Below are 17 films that contain cadmium with their minimum direct gap and electron affinity. The values were calculated with HSE06@PBE, using GPAW 26.7.0. These values rest on structures relaxed with r2SCAN.

```json
[
  {"crystal": "Cs4CdAsP(11-20)", "crystal structure": "R3m", "film": "12.4 Å", "minimum direct gap (eV)": 1.030, "electron affinity (eV)": 1.64},
  {"crystal": "BaCd2P2(11-20)", "crystal structure": "P-3m1", "film": "4.5 Å", "minimum direct gap (eV)": 1.657, "electron affinity (eV)": 2.68},
  {"crystal": "Zn2CdSeS2(100)", "crystal structure": "I-4m2", "film": "4.0 Å", "minimum direct gap (eV)": 3.244, "electron affinity (eV)": 3.28},
  {"crystal": "Cd5Se2S3(010)", "crystal structure": "Cm", "film": "4.2 Å", "minimum direct gap (eV)": 2.881, "electron affinity (eV)": 3.61},
  {"crystal": "MgCdS2(11-20)", "crystal structure": "P3m1", "film": "12.2 Å", "minimum direct gap (eV)": 3.249, "electron affinity (eV)": 3.65},
  {"crystal": "ZnCdTeSe(11-20)", "crystal structure": "R3m", "film": "8.6 Å", "minimum direct gap (eV)": 2.244, "electron affinity (eV)": 3.74},
  {"crystal": "BaCd2As2(10-11)", "crystal structure": "P-3m1", "film": "10.4 Å", "minimum direct gap (eV)": 0.888, "electron affinity (eV)": 3.82},
  {"crystal": "Cd2SeS(11-20)", "crystal structure": "P3m1", "film": "6.3 Å", "minimum direct gap (eV)": 2.687, "electron affinity (eV)": 3.85},
  {"crystal": "Cd3TeSe2(110)", "crystal structure": "Cmc2_1", "film": "8.7 Å", "minimum direct gap (eV)": 2.203, "electron affinity (eV)": 3.93},
  {"crystal": "CdSe(110)", "crystal structure": "zinc blende", "film": "6.6 Å", "minimum direct gap (eV)": 2.229, "electron affinity (eV)": 3.96},
  {"crystal": "ZnCdSe2(11-20)", "crystal structure": "P3m1", "film": "12.4 Å", "minimum direct gap (eV)": 2.267, "electron affinity (eV)": 4.01},
  {"crystal": "Cd3Te2Se(010)", "crystal structure": "Imm2", "film": "13.5 Å", "minimum direct gap (eV)": 1.734, "electron affinity (eV)": 4.03},
  {"crystal": "CdHClO(11-20)", "crystal structure": "P6_3mc", "film": "5.5 Å", "minimum direct gap (eV)": 4.527, "electron affinity (eV)": 4.07},
  {"crystal": "CdSnP2(110)", "crystal structure": "I-42d", "film": "8.3 Å", "minimum direct gap (eV)": 1.739, "electron affinity (eV)": 4.09},
  {"crystal": "Cd3Se2S(010)", "crystal structure": "Cmc2_1", "film": "7.4 Å", "minimum direct gap (eV)": 2.231, "electron affinity (eV)": 4.14},
  {"crystal": "CdS(10-10)", "crystal structure": "wurtzite", "film": "10.7 Å", "minimum direct gap (eV)": 2.324, "electron affinity (eV)": 4.27},
  {"crystal": "CdBiS2Br(010)", "crystal structure": "C2/m", "film": "6.0 Å", "minimum direct gap (eV)": 1.907, "electron affinity (eV)": 4.42}
]
```

Across these crystals, the minimum direct gap says little about the electron affinity. CdHClO(11-20) has the largest minimum direct gap in the table (4.527 eV). The smallest minimum direct gap belongs to BaCd2As2(10-11) (0.888 eV). The 3 crystals that contain phosphorus have a mean minimum direct gap of 1.475 eV. For the others the mean is 2.473 eV.